For 9 crystals of space group P-1, the table gives the lattice parameter b, formation energy and band gap as calculated with AM05 in SIESTA.

| crystal | b (Å) | formation energy (eV/atom) | band gap (eV) |
|---|---|---|---|
| V2O5 | 6.55 | −2.32 | 1.91 |
| PdBiSb | 5.52 | −0.24 | 0.00 |
| K4PbO4 | 6.59 | −1.38 | 1.76 |
| LaB2BrO4 | 6.65 | −2.69 | 3.49 |
| Sc2AlGaN4 | 6.13 | −1.43 | 0.92 |
| LaB2ClO4 | 6.62 | −2.75 | 4.42 |
| K4TiO4 | 6.42 | −2.24 | 3.43 |
| TiTlAsSe5 | 7.35 | −0.50 | 0.64 |
| Y4Al2Si4SnPb | 7.27 | −0.55 | 0.00 |

In most cases, a crystal whose formation energy is higher has a smaller band gap. An exception: K4PbO4, with a higher formation energy than Sc2AlGaN4 (−1.38 eV/atom against −1.43 eV/atom), has a band gap of 1.76 eV, which is larger than the 0.92 eV of Sc2AlGaN4.

The band gaps obtained with AM05 usually fall short of measured band gaps.